Below are calculated values of the density of states near the Fermi level and mean nearest-neighbour distance for 13 films with (10-10) faces. The method is PBE, and the program is VASP.

| crystal | crystal structure | film | DOS within 0.2 eV of the Fermi level (states/eV per atom) | mean nearest-neighbour distance (Å) |
|---|---|---|---|---|
| Ni(10-10) | hcp | 12.9 Å | 2.015 | 2.452 |
| Ni3Pt(10-10) | – | 9 Å, Pt at the surface | 1.740 | 2.471 |
| Ti(10-10) | hcp | 10.2 Å | 1.676 | 2.839 |
| ReMo(10-10) | R-3m | 4.8 Å | 1.224 | 2.533 |
| Co(10-10) | P6_3/mmc | 6.5 Å | 1.123 | 2.440 |
| NiSb(10-10) | NiAs type | 6.9 Å | 0.915 | 2.540 |
| SrMg2(10-10) | P6_3/mmc | 16.8 Å | 0.826 | 3.331 |
| Ni2Ge(10-10) | P6_3/mmc | 7.0 Å | 0.783 | 2.375 |
| PdBi(10-10) | NiAs type | 11.2 Å | 0.690 | 2.834 |
| NiTe2(10-10) | CdI2 type | 16.6 Å | 0.557 | 2.552 |
| Mg5Ge(10-10) | R32 | 4.7 Å | 0.546 | 2.927 |
| VMoN2(10-10) | P-3m1 | 9.7 Å | 0.519 | 2.042 |
| LiAg(10-10) | R-3m | 4.2 Å | 0.407 | 2.750 |

The mean nearest-neighbour distance ranges from 2.042 Å for VMoN2(10-10) to 3.331 Å for SrMg2(10-10). In this table, the density of states near the Fermi level and the mean nearest-neighbour distance show no clear relation.